The values in the table were obtained from PET-MAD-S 1.6 calculations in UPET and cover the elastic constant C12 and minimum optical phonon frequency of 18 crystals that contain tin.

| crystal | structure | C12 (GPa) | min. optical phonon at Γ (cm⁻¹) |
|---|---|---|---|
| SnPb6S7 | R-3m | 32 | 17 |
| GeSn5N8 | I-4 | 106 | 85 |
| Li2HgSn | F-43m | 41 | 101 |
| Mg2SnPb2S5 | R3m | 38 | 36 |
| SnPb6Se7 | R-3m | 27 | 19 |
| PtSn2 | fluorite | 55 | 129 |
| Si9GeSn6 | R3m | 38 | 23 |
| Ge5Sn4C | R3m | 49 | 29 |
| Ba3TiSn2O9 | P-3m1 | 89 | 101 |
| GeSn2N4 | I-42d | 100 | 90 |
| HgSnBi2 | R3m | 38 | 21 |
| Si4GeSn3 | R3m | 38 | 36 |
| GeSn3C2 | P3m1 | 51 | 55 |
| MgSnTeSe | P3m1 | 47 | 51 |
| SnPbBiAs | R3m | 49 | 27 |
| AgSn2As2 | R-3m | 41 | 48 |
| KSnBi | P6_3mc | 13 | 29 |
| SiSn | P-3m1 | 35 | 56 |

In this set, the minimum optical phonon frequency was highest for PtSn2, with 129 cm⁻¹, and lowest for SnPb6S7, with 17 cm⁻¹. The elastic constant C12 and the minimum optical phonon frequency mostly rose together: crystals with a higher elastic constant C12 generally showed a higher minimum optical phonon frequency. The tendency did not hold for SnPbBiAs and SiSn. Although the elastic constant C12 of SnPbBiAs was higher (49 GPa, compared with 35 GPa), its minimum optical phonon frequency came out lower (27 cm⁻¹, compared with 56 cm⁻¹). Averaged over the 4 crystals that contain lead, the minimum optical phonon frequency was 25 cm⁻¹. For the other crystals, the mean was 61 cm⁻¹.